Data on crystals that contain caesium: volume per atom and density

The values in this table are calculated volume per atom and density for 13 crystals that contain caesium, obtained with PBE as implemented in VASP. Unlike the other columns, the mean atomic mass follows directly from each formula.

```
crystal              volume per atom (Å³)  density (g/cm³)  mean atomic mass (u)
CsAl2 (cubic Laves)                 29.60            3.494                  62.3
Cs2B3 (P-3m1)                       21.65            4.575                  59.6
Cs4In (P-43m)                       97.63            2.199                 129.3
CsAg2 (P1)                          37.05            5.209                 116.2
CsSrMg6 (Amm2)                      33.35            2.280                  45.8
Cs5I2 (P6/mmm)                      97.35            2.238                 131.2
CsNa4Mg3 (Pm-3m)                    39.73            1.556                  37.2
Cs4Ti (P6/mmm)                      89.78            2.144                 115.9
CsRb3Tb (R-3m)                     100.20            1.817                 109.6
CsH6 (P-31m)                        19.85            1.661                  19.9
CsIn (wurtzite)                     50.26            4.092                 123.9
CsBe3S3 (Pm-3n)                     17.21            3.530                  36.6
CsH (NiAs type)                     33.33            3.336                  67.0
```

Crystals with a larger volume per atom mostly have a higher mean atomic mass as well. CsNa4Mg3 and CsAl2 go against this tendency. The volume per atom of CsNa4Mg3 is larger (39.73 Å³ against 29.60 Å³), yet its mean atomic mass is lower: 37.2 u against 62.3 u. CsRb3Tb and CsIn also break the tendency: CsRb3Tb has the larger volume per atom (100.20 Å³ against 50.26 Å³), yet its mean atomic mass is lower (109.6 u against 123.9 u).